Here are maximum zone-centre phonon frequency without LO shift and volume per atom for 7 crystals of space group P-4m2. The calculations used PET-MAD-S 1.6+D3(BJ) and were carried out in UPET. Unlike the other columns, the mean atomic mass needs no calculation. It is fixed by the formula.

| crystal | max. phonon at Γ, no LO shift (cm⁻¹) | mean atomic mass (u) | volume per atom (Å³) |
|---|---|---|---|
| HgIF | 355.6 | 115.5 | 26.697 |
| CdHgCl4 | 271.0 | 75.8 | 25.262 |
| GaIn5Sb6 | 205.1 | 114.5 | 33.395 |
| CdHgBr4 | 190.7 | 105.4 | 32.728 |
| ZnCdTe2 | 176.4 | 108.2 | 31.096 |
| CdHgI4 | 162.7 | 136.8 | 40.314 |
| HgIBr | 145.4 | 135.8 | 36.411 |

Crystals with a higher maximum zone-centre phonon frequency without LO shift mostly have a smaller volume per atom. GaIn5Sb6 and ZnCdTe2 run against this tendency. The maximum zone-centre phonon frequency without LO shift of GaIn5Sb6 is higher, at 205.1 cm⁻¹ against 176.4 cm⁻¹. Yet its volume per atom is larger, at 33.395 Å³ against 31.096 Å³. The series CdHgCl4 271.0 cm⁻¹, CdHgBr4 190.7 cm⁻¹, CdHgI4 162.7 cm⁻¹ replaces one element by the next one down its group. Each step lowers the maximum zone-centre phonon frequency without LO shift.